The table holds calculated minimum direct gaps of 15 crystals that contain nitrogen. Method: r2SCANh. Program: VASP. Before these calculations, the structures had been relaxed with r2SCAN. The mean atomic mass is not a calculated result. It follows from the formula.

| crystal | structure | mean atomic mass (u) | minimum direct gap (eV) |
|---|---|---|---|
| TaNbN2 | Pc | 75.47 | 1.306 |
| Ga3In2As4N | R3m | 75.25 | 0.279 |
| ScIn2N3 | Immm | 52.77 | 2.379 |
| Y3Sc2InN6 | P-3m1 | 46.29 | 2.134 |
| YSc2InN4 | C2/m | 43.71 | 2.265 |
| GaN | P4_2/mnm | 41.87 | 3.027 |
| GaN | wurtzite | 41.87 | 3.036 |
| Ga3BP2N2 | P-4m2 | 38.74 | 1.067 |
| ScGa2N3 | Immm | 37.74 | 2.888 |
| GaAlN2 | I-42d | 31.18 | 4.148 |
| Al3In2B3N8 | Pm | 28.44 | 3.108 |
| CuCNO | Cm | 26.39 | 3.777 |
| Y2Al3B3N8 | Pm | 25.20 | 2.512 |
| ScAl2N3 | Immm | 23.49 | 3.461 |
| Si3N4 | P6_3/m | 20.04 | 6.000 |

The minimum direct gap is largest for Si3N4 (6.000 eV) and smallest for Ga3In2As4N (0.279 eV). Where the mean atomic mass is higher, the minimum direct gap is mostly smaller. Compare ScIn2N3 and Ga3BP2N2. For ScIn2N3, the mean atomic mass is 52.77 u, for Ga3BP2N2 it is 38.74 u. So the mean atomic mass of ScIn2N3 is higher. But the minimum direct gap of ScIn2N3, 2.379 eV, is larger than that of Ga3BP2N2, 1.067 eV. In the series ScAl2N3 3.461 eV, ScGa2N3 2.888 eV, ScIn2N3 2.379 eV, one element changes down its group. The minimum direct gap falls at every step.